**Gap between filled and empty levels, change in volume per atom and distance to the site's neighbours of bismuth-doped crystals that contain phosphorus: calculated values**

For 11 bismuth-doped crystals that contain phosphorus, the gap between filled and empty levels, change in volume per atom and distance to the site's neighbours given here were obtained from calculations with r2SCAN, performed in the unnamed plane-wave code.

| crystal | crystal structure | defect | gap between filled and empty levels (eV) | change in volume (%) | mean distance to neighbours (Å) |
|---|---|---|---|---|---|
| AlGa5As3P3 | Pm | Bi-doped, cell of 24 atoms | 1.06 | 3.00 | 2.609 |
| GaP | zinc blende | Bi-doped, cell of 32 atoms | 1.47 | 2.88 | 2.618 |
| Al2AsP | Pm | Bi-doped, cell of 48 atoms | 1.40 | 1.42 | 2.631 |
| CdGeP2 | I-42d | Bi-doped, cell of 40 atoms | 0.22 | 2.54 | 2.669 |
| NaSnP | P6_3mc | Bi-doped, cell of 24 atoms | 0.00 | 1.68 | 2.677 |
| Mg2Si2AsP3 | C2 | Bi-doped, cell of 64 atoms | 1.41 | 1.01 | 2.695 |
| Zn2Ge2As3P | C2 | Bi-doped, cell of 32 atoms | 0.00 | 2.84 | 2.725 |
| MgSnAsP | I2_12_12_1 | Bi-doped, cell of 32 atoms | 0.00 | 1.25 | 2.744 |
| InP | zinc blende | Bi-doped, cell of 32 atoms | 0.64 | 1.91 | 2.765 |
| MgGeP2 | I-42d | Bi-doped, cell of 40 atoms | 0.00 | 1.54 | 2.767 |
| CdSiP2 | I-42d | Bi-doped, cell of 40 atoms | 0.00 | 1.31 | 2.768 |

In general, the distance to the site's neighbours tends to be smaller where the gap between filled and empty levels is larger. One deviation concerns Bi-doped InP and Bi-doped NaSnP. The gap between filled and empty levels is larger for Bi-doped InP, at 0.64 eV against 0.00 eV, but the distance to the site's neighbours of Bi-doped InP, 2.765 Å, is larger than that of Bi-doped NaSnP, 2.677 Å. A comparison of averages gives a mean gap between filled and empty levels of 0.07 eV for the 3 crystals that contain germanium, against 0.75 eV for all other entries.